Listed below are the longitudinal speed of sound, density and minimum direct gap of 6 crystals that contain sulfur, as calculated in GPAW with PBEsol+D3(BJ).

```
crystal	longitudinal speed of sound (km/s)	density (g/cm³)	minimum direct gap (eV)
Cd2SeS (P-4m2)	3.89	5.5	0.7
BeCdSeS (P3m1)	4.60	4.9	1.0
Zn4SeS3 (P-43m)	5.17	4.7	1.9
Li2S (Pnma)	6.94	1.9	3.8
Li2S (antifluorite)	7.37	1.7	4.4
Li2S (P6_3/mmc)	6.89	1.7	3.5
```

Among these crystals, the longitudinal speed of sound is highest for Li2S (antifluorite) (7.37 km/s) and lowest for Cd2SeS (3.89 km/s). Without a single exception, the order of the crystals by minimum direct gap is also their order by longitudinal speed of sound. The mean longitudinal speed of sound is 4.55 km/s for the 3 crystals that contain selenium and 7.07 km/s for those that do not.